# Calculated volume per atom, density and band gap for crystals that contain magnesium

For 10 crystals that contain magnesium, volume per atom, density and band gap were computed with PBEsol, using VASP, and are collected below. Unlike the other columns, the mean atomic mass was not obtained from the calculations. It follows from the formula.

```
crystal,volume per atom (Å³),density (g/cm³),band gap (eV),mean atomic mass (u)
MgRe3 (Fm-3m),14.7,16.5,0.0,146
MgAu2Se2 (I4/mmm),21.0,9.1,0.0,115
MgW (Cmmm),16.7,10.4,0.0,104
MgSb (rock salt),25.3,4.8,0.0,73
Mg9BiSb5 (P31m),26.1,4.4,0.1,69
MgZn3O4 (Cm),11.8,5.0,1.2,36
Mg3Zn5O8 (Cm),11.9,4.6,1.5,33
MgS (R-3m),17.6,2.7,0.0,28
MgAgH3 (cubic perovskite),10.3,4.4,0.2,27
K4Mg3CuF12 (P4/mmm),12.7,3.4,2.5,26
```

Set side by side, band gap and mean atomic mass mostly run against each other, a larger band gap going with a lower mean atomic mass. Not every pair follows the tendency. The band gap of Mg9BiSb5 is larger than that of MgS (0.1 eV versus 0.0 eV), while its mean atomic mass of 69 u is higher than the 28 u of MgS.